Calculations with WC in SIESTA 5.4.2 gave the work function and density of states near the Fermi level for 6 films with (110) faces that contain nitrogen, which are tabulated below. Prior to these calculations, the structures were relaxed with PBEsol.

\begin{tabular}{lrrrr}
\hline
crystal & crystal structure & film & work function (eV) & DOS within 0.2 eV of the Fermi level (states/eV per atom) \\
\hline
CrN(110) & rock salt & 4.3 Å & 4.54 & 0.7 \\
Ti4CN3(110) & P4/mmm & 4.2 Å & 2.87 & 0.5 \\
TiN(110) & rock salt & 10.4 Å & 2.86 & 0.4 \\
MgTa2CdN4(110) & – & 9 Å, Cd at the surface & 2.27 & 0.3 \\
HfTi2N3(110) & I4/mmm & 4.3 Å & 2.10 & 0.4 \\
CaMgTa2N4(110) & – & 9 Å, Ca at the surface & 0.59 & 0.3 \\
\hline
\end{tabular}

A higher density of states near the Fermi level was, as a rule, accompanied by a larger work function. Against this tendency, the density of states near the Fermi level of HfTi2N3(110) (0.4 states/eV per atom) exceeded that of MgTa2CdN4(110) (0.3 states/eV per atom), while the work function of HfTi2N3(110), at 2.10 eV, was smaller than that of MgTa2CdN4(110), at 2.27 eV.